Point defects in crystals that contain tin, outward shift of the neighbours, maximum gap near the Fermi level, defect formation energy and maximum shift of a host atom

Calculated outward shift of the neighbours, maximum gap near the Fermi level, defect formation energy and maximum shift of a host atom for 12 point defects in crystals that contain tin (PBE, VASP 6.6.1).

| crystal | crystal structure | defect | mean outward shift of neighbours (Å) | max. gap near the Fermi level (eV) | defect formation energy (eV) | max. shift of a host atom (Å) |
|---|---|---|---|---|---|---|
| SiGeSn2O8 | C2/m | Si-on-Sn antisite, cell of 36 atoms | -0.2 | 0.97 | -2.420 | 0.237 |
| Sn4Se3S5 | R3m | Se-on-S antisite (site 3 of 3), cell of 24 atoms | 0.0 | 0.62 | 0.048 | 0.013 |
| HfGe2SnO8 | I-4 | Sn-on-Ge antisite (site 1 of 2), cell of 24 atoms | 0.2 | 2.26 | 0.599 | 0.180 |
| Sn4Pb2Se3S3 | Pm | Sn vacancy (site 4 of 4), cell of 23 atoms | 0.1 | 0.21 | 1.079 | 0.230 |
| SnSe2 | – | Se-on-Sn antisite, sheet, cell of 36 atoms | 0.0 | 0.78 | 2.044 | 0.042 |
| Si2Sn | Imm2 | Si vacancy (next to 2 Si and 2 Sn), cell of 29 atoms | -0.1 | 0.20 | 2.546 | 0.361 |
| Si4GeSnN8 | R3m | N vacancy (next to 1 Ge and 3 Si), cell of 27 atoms | 0.0 | 0.49 | 3.320 | 0.093 |
| HfSnO4 | F-43m | O vacancy, cell of 23 atoms | -0.3 | 2.88 | 3.589 | 0.404 |
| MgZnSn2O6 | R3 | O vacancy (site 1 of 2), cell of 39 atoms | 0.0 | 1.45 | 3.679 | 0.252 |
| SnSiO4 | P2_1 | Sn-on-Si antisite, cell of 24 atoms | 0.3 | 2.36 | 4.714 | 0.358 |
| CdSnO3 | C2/m | Cd vacancy, cell of 29 atoms | 0.1 | 0.82 | 4.879 | 0.576 |
| HfSi2SnO8 | Cmm2 | O vacancy (site 4 of 4), cell of 23 atoms | -0.1 | 1.43 | 5.475 | 0.405 |

The highest defect formation energy in the table is that of the O vacancy in HfSi2SnO8 (5.475 eV), the lowest that of the Si-on-Sn antisite in SiGeSn2O8 (-2.420 eV). Where the maximum shift of a host atom is larger, the defect formation energy tends to be higher as well. Against the trend, the Si-on-Sn antisite in SiGeSn2O8 has a defect formation energy of -2.420 eV, lower than the 2.044 eV of the Se-on-Sn antisite in SnSe2, even though its maximum shift of a host atom of 0.237 Å is larger than the 0.042 Å of the Se-on-Sn antisite in SnSe2.

All defects here are neutral, and their energies are for exchange of atoms with the pure elements.